# Estimated Vickers hardness, longitudinal speed of sound and elastic constant C33 for a set of crystals that contain indium

Using SevenNet with SevenNet-0, we calculated the estimated Vickers hardness, longitudinal speed of sound and elastic constant C33 of 14 crystals that contain indium. Here are the numbers.

| crystal | estimated Vickers hardness (GPa) | longitudinal speed of sound (km/s) | C33 (GPa) |
|---|---|---|---|
| Al2In4Sb5As (P3m1) | 2 | 3.43 | 69.17 |
| In5As2P3 (I-4m2) | 4 | 4.16 | 73.36 |
| GaInAs2 (P-4m2) | 3 | 3.81 | 73.73 |
| InAs (wurtzite) | 2 | 3.40 | 64.33 |
| In2SbP (P-4m2) | 2 | 3.39 | 58.92 |
| GaIn2As3 (P3m1) | 3 | 3.73 | 75.77 |
| In4Sb2AsP (R3m) | 2 | 3.26 | 62.85 |
| AlGa3In2P6 (P3m1) | 4 | 5.17 | 122.00 |
| Al2In3As4P (R3m) | 3 | 4.08 | 78.17 |
| In2AsP (P-4m2) | 3 | 3.98 | 68.30 |
| AlInAsP (P3m1) | 4 | 4.92 | 113.63 |
| AlInAs2 (P-4m2) | 3 | 4.29 | 77.94 |
| In3SbAsP (P3m1) | 2 | 3.35 | 65.35 |
| AlIn2SbAs2 (P3m1) | 2 | 3.70 | 78.08 |

- On the whole, the elastic constant C33 goes up with the longitudinal speed of sound: where the longitudinal speed of sound is higher, the elastic constant C33 is mostly higher too.
- For In5As2P3 against AlIn2SbAs2 it works the other way: the higher longitudinal speed of sound belongs to In5As2P3 (4.16 km/s against 3.70 km/s), but the elastic constant C33 of In5As2P3 is lower (73.36 GPa against 78.08 GPa).
- For the elastic constant C33, the range runs from 58.92 GPa for In2SbP up to 122.00 GPa for AlGa3In2P6.
- On average, the elastic constant C33 is 89.83 GPa for the 6 crystals that contain aluminium and 67.83 GPa for all others.

Keep in mind that these calculations say nothing about whether each crystal can actually be made. Some are known only on paper.